The table lists bulk modulus, Young's modulus and formation energy for 6 crystals that contain gallium, all calculated with r2SCAN in VASP.

| crystal | structure | bulk modulus (GPa) | Young's modulus (GPa) | formation energy (eV/atom) |
|---|---|---|---|---|
| Ga4Co3Ir | Im-3m | 193.33 | 155 | -0.25 |
| Al2GaBiAs2 | P3m1 | 60.94 | 90 | -0.30 |
| Ga3SbP2 | P3m1 | 72.13 | 115 | -0.34 |
| GaBN2 | P-4m2 | 267.94 | 447 | -0.67 |
| CsGaCl3 | Fm-3m | 23.03 | 30 | -1.64 |
| MgGa2O4 | spinel | 186.68 | 225 | -2.41 |

Of the crystals in the table, Ga4Co3Ir has the highest formation energy, -0.25 eV/atom, and MgGa2O4 the lowest formation energy, -2.41 eV/atom. In this table the bulk modulus and the formation energy show no clear relation.